**Calculated volume per atom, formation energy and band gap of crystals of space group P1**

The following table collects volume per atom, formation energy and band gap for 13 crystals of space group P1. These are calculated values, obtained with PBE using Quantum ESPRESSO.

```
crystal	volume per atom (Å³)	formation energy (eV/atom)	band gap (eV)
Ti3GeAs4O2	23.460	-0.91	0.0
Cd5Hg3Te6SeS	34.374	-0.35	0.0
TiGe3As4O2	22.973	-0.50	0.3
LiAuS2	20.314	-0.41	0.4
Al7Sb2As2P3	23.949	-0.43	1.3
Al7SbAs3P3	23.134	-0.49	1.4
KLi2AuO2	15.996	-1.22	2.3
HfZn4Si2GeN8	11.639	-0.62	2.4
TiSi2GeN4O2	13.565	-1.37	2.6
KIO3	18.690	-0.89	2.8
WO3	16.169	-2.12	2.9
LaYTa2O8	12.558	-3.12	3.0
SiO2	17.475	-2.76	5.7
```

If we compare the band gap with the formation energy, we see a general tendency for a larger band gap to come with a lower formation energy. An exception is Al7SbAs3P3. Its band gap (1.4 eV) is larger than that of Ti3GeAs4O2 (0.0 eV), while its formation energy (-0.49 eV/atom) is higher than that of Ti3GeAs4O2 (-0.91 eV/atom).